Calculated density and mean nearest-neighbour distance of crystals that contain silicon

For 12 crystals that contain silicon, the density and mean nearest-neighbour distance were calculated with PET-MAD-S 1.6 using UPET, and the results are collected below. The mean atomic mass is not a calculated result but follows from the chemical formula.

```
crystal              density (g/cm³)  mean nearest-neighbour distance (Å)  mean atomic mass (u)
TiNbSi (P3m1)                  5.404                                2.538                  56.3
Si2Ge (Imma)                   3.400                                2.372                  42.9
ZrTiSi2Ge2 (F222)              5.793                                2.635                  56.8
SiGeSnO6 (P1)                  4.001                                1.695                  35.0
Si12GeC3 (I-4m2)               2.875                                2.079                  27.9
Co2Pt3Si10 (I4/mmm)            7.509                                2.372                  65.6
Si3C (P-3m1)                   2.405                                2.081                  24.1
MoSiC2 (P3m1)                  5.358                                1.925                  37.0
SiSn (R3m)                     4.499                                2.559                  73.4
HfTiSiGeO8 (I-4m2)             5.813                                1.768                  37.9
ZnW6SiSe6 (P-6)               10.388                                2.659                 119.3
SiSn (CsCl type)               5.858                                3.001                  73.4
```

SiGeSnO6 sits at the bottom of the mean nearest-neighbour distance range with 1.695 Å, and SiSn (CsCl type) at the top with 3.001 Å. In most cases, the larger the mean nearest-neighbour distance, the higher the mean atomic mass.

Exceptions exist. One is Si3C, whose mean nearest-neighbour distance of 2.081 Å is larger than the 1.768 Å of HfTiSiGeO8, while its mean atomic mass of 24.1 u is lower than the 37.9 u of HfTiSiGeO8. For ZrTiSi2Ge2 and ZnW6SiSe6, the mean nearest-neighbour distance is almost the same, 2.635 Å and 2.659 Å, whereas the mean atomic mass is clearly different, 56.8 u and 119.3 u.